**Calculated effective hole mass, band gap and effective electron mass of crystals that contain oxygen**

This memo covers 8 crystals that contain oxygen. Their effective hole mass, band gap and effective electron mass were calculated with VASP 6.6.1 using LAK, and the results are tabulated below. Structural relaxation was carried out separately, with PBE, prior to these calculations. The mean atomic mass is not a calculated result: it follows directly from the chemical formula.

\begin{tabular}{lrrrrr}
\hline
crystal & structure & hole mass (mₑ) & band gap (eV) & mean atomic mass (u) & electron mass (mₑ) \\
\hline
VAlO4 & Cmmm & 1.8 & 0.57 & 23.7 & 1.00 \\
MnO2 & P4\_2nm & 1.8 & 1.07 & 29.0 & 1.26 \\
TiGeO4 & P2\_1/c & 1.7 & 2.10 & 30.7 & 1.29 \\
Sn2Sb2O7 & Fd-3m & 2.7 & 2.58 & 53.9 & 0.41 \\
ScTiTaO6 & P4\_2nm & 2.2 & 2.85 & 41.1 & 2.27 \\
ZrGeO4 & P2\_1/c & 1.9 & 3.16 & 38.0 & 0.55 \\
HfGeO4 & P2\_1/c & 1.9 & 3.25 & 52.5 & 0.43 \\
LuScTa2O8 & Imm2 & 2.2 & 3.80 & 59.2 & 1.07 \\
\hline
\end{tabular}

The data suggest that the mean atomic mass is generally higher for crystals with a larger band gap. Compare ZrGeO4 with Sn2Sb2O7: band gap 3.16 eV against 2.58 eV, mean atomic mass 38.0 u against 53.9 u. Here the larger band gap comes with a lower mean atomic mass, contrary to the tendency.